## Results for crystals of four elements: minimum direct gaps

Here are 14 crystals of four elements with their minimum direct gaps, calculated with TPSS using VASP. Relaxation of the structures was done earlier, with LDA. Only the mean atomic mass is not a result of the calculations, since it follows from the formula.

| crystal | structure | minimum direct gap (eV) | mean atomic mass (u) |
|---|---|---|---|
| Li2TiMoO6 | R-3 | 1.997 | 25 |
| Li2MoSnO6 | R-3 | 2.855 | 32 |
| Sr2ScNbO6 | Amm2 | 1.593 | 41 |
| La2AlGaO6 | R-3 | 4.463 | 47 |
| Sr2LaNbO6 | Amm2 | 2.194 | 50 |
| La2GaInO6 | R-3 | 3.879 | 56 |
| Mg4SnTe2S3 | I4mm | 0.190 | 57 |
| Al4InSbAs4 | Imm2 | 1.106 | 64 |
| Ba2TaSbO6 | Fm-3m | 1.624 | 67 |
| Al2Ga2InAs5 | Imm2 | 1.030 | 68 |
| Mg2CdHg2S5 | I-4m2 | 1.171 | 72 |
| Ga2InAs2P | P3m1 | 0.359 | 73 |
| Mg3Cd4HgSe8 | Pm | 1.117 | 85 |
| BaCdSbF | P4/nmm | 0.342 | 98 |

Broadly speaking, a crystal with a larger minimum direct gap has a lower mean atomic mass, but the pattern is not strict. Against this, Mg3Cd4HgSe8 has a larger minimum direct gap than Mg4SnTe2S3 (1.117 eV against 0.190 eV), while its mean atomic mass is higher: 85 u against 57 u. La2AlGaO6 has the largest minimum direct gap in the table, at 4.463 eV, and Mg4SnTe2S3 the smallest, at 0.190 eV. The 3 crystals that contain lanthanum have a mean minimum direct gap of 3.512 eV, and the others one of 1.217 eV.